# Calculated electron affinity, band gap and ionisation energy of films that contain caesium

This table holds 18 films that contain caesium. Each row gives the electron affinity, band gap and ionisation energy, calculated with HSE06@PBE in GPAW 26.7.0. r2SCAN provides the relaxed structures. The calculations here start from them.

```
crystal         crystal structure    film  electron affinity (eV)  band gap (eV)  ionisation energy (eV)
CsGeBr2Cl(010)                 Cm   8.0 Å                     2.5          3.960                    6.45
CsO(010)                     Immm  12.7 Å                     1.0          2.571                    3.55
Cs2SnCl6(111)               Fm-3m  11.9 Å                     3.6          4.204                    7.80
CsGeCl3(11-20)                R3m   7.7 Å                     2.3          4.120                    6.41
CsCdBr3(10-10)           P6_3/mmc  19.8 Å                     2.4          4.104                    6.53
Cs2ZrI6(111)                Fm-3m  13.3 Å                     3.1          3.146                    6.22
Cs2IBr(110)                P4/mmm  12.4 Å                     1.2          4.577                    5.82
Cs2S3(100)                 Cmc2_1  11.4 Å                     2.3          2.501                    4.80
CsLiS(11-20)             P6_3/mmc   8.5 Å                     1.3          3.000                    4.33
Cs2Se(001)                   Pnma  21.4 Å                     1.1          2.374                    3.45
Cs2PtBr6(110)               Fm-3m   3.8 Å                     4.1          2.929                    7.07
CsYHgSe3(110)                Cmcm   4.1 Å                     2.6          2.797                    5.43
Cs2TlMoF6(110)              Fm-3m  13.5 Å                     1.8          2.383                    4.23
CsAuO(100)                   Cmcm   8.7 Å                     1.7          2.116                    3.77
CsI3(001)                    Pnma  15.1 Å                     3.8          2.765                    6.59
Cs2O(11-20)                  R-3m  18.6 Å                     1.2          2.092                    3.27
CsICl2(10-10)                R-3m   7.2 Å                     3.3          3.328                    6.67
CsGaS2(001)                  C2/c   8.3 Å                     2.3          3.761                    6.06
```

CsO(010) shows the smallest electron affinity, 1.0 eV. Cs2PtBr6(110) shows the largest, 4.1 eV. The table shows a trend. The ionisation energy is usually higher in crystals whose electron affinity is larger. An exception is CsYHgSe3(110) against CsGeCl3(11-20): CsYHgSe3(110) has the larger electron affinity of the two (2.6 eV against 2.3 eV), yet its ionisation energy of 5.43 eV is lower than that of CsGeCl3(11-20) (6.41 eV). Group the crystals. Those that contain oxygen (3 of them) average 1.3 eV in electron affinity. The remaining ones average 2.5 eV.